**Effective electron mass, effective hole mass and band gap for a set of crystals that contain indium**

Listed are 6 crystals that contain indium together with their effective electron mass, effective hole mass and band gap. The numbers come from calculations with PBE+D3, run in PySCF 2.15.1. Structures were relaxed with PBEsol first, and the properties were then calculated on those fixed structures with a different method.

```
crystal              electron mass (mₑ)  hole mass (mₑ)  band gap (eV)
LiInS2 (R3m)                      0.384           0.799           1.77
Al2Ga3InN6 (P3m1)                 0.191           0.586           0.93
Al2Ga3InP6 (P3m1)                 0.389           0.324           1.16
InP (wurtzite)                    0.058           0.155           0.71
GaIn3P4 (P-43m)                   0.065           0.153           0.82
Al2GaIn3As6 (P-4m2)               0.035           0.080           0.42
```

Crystals with a larger band gap tend to have a larger effective electron mass as well, though the trend has exceptions. There are exceptions, LiInS2 among them. Its band gap (1.77 eV) is larger than that of Al2Ga3InP6 (1.16 eV), while its effective electron mass (0.384 mₑ) is smaller than that of Al2Ga3InP6 (0.389 mₑ). The largest band gap in the table belongs to LiInS2, at 1.77 eV. At the other end, Al2GaIn3As6 has the smallest band gap, at 0.42 eV.

A word of caution: whether all of these crystals can be made is not something these calculations show. Some of them have never left the paper.